Calculations with PBEsol in VASP 6.6.1 were carried out for 9 crystals that contain nickel, and the resulting Debye temperature, bulk modulus and mean nearest-neighbour distance are collected in the table.

```
crystal,structure,elastic Debye temperature (K),bulk modulus (GPa),mean nearest-neighbour distance (Å)
Hf2NiRu,P4/mmm,300.0,181,2.7401
TaInNi2,Heusler,310.3,196,2.6413
MnFeNiPt,P4mm,394.5,197,2.5278
Ni3Ir,Pmm2,396.7,255,2.5065
Ni8WMo,P4/m,454.4,258,2.5013
NiCu,P4/mmm,415.0,200,2.4678
Ti2NiPtGe2,P-4m2,391.6,163,2.4661
Ni7Cu,Fm-3m,487.1,218,2.4562
VNiP,half-Heusler,363.8,180,2.3295
```

- In terms of bulk modulus, Ni8WMo comes out on top with 258 GPa, and Ti2NiPtGe2 at the bottom with 163 GPa.
- Where a crystal has a higher bulk modulus than another, its Debye temperature is in most cases higher as well.
- A counterexample is given by Hf2NiRu and Ti2NiPtGe2. Although Hf2NiRu has the higher bulk modulus (181 GPa against 163 GPa), a lower Debye temperature is obtained for it (300.0 K against 391.6 K).
- Although the bulk modulus is nearly equal for TaInNi2 (196 GPa) and MnFeNiPt (197 GPa), their Debye temperature differs clearly: 310.3 K against 394.5 K.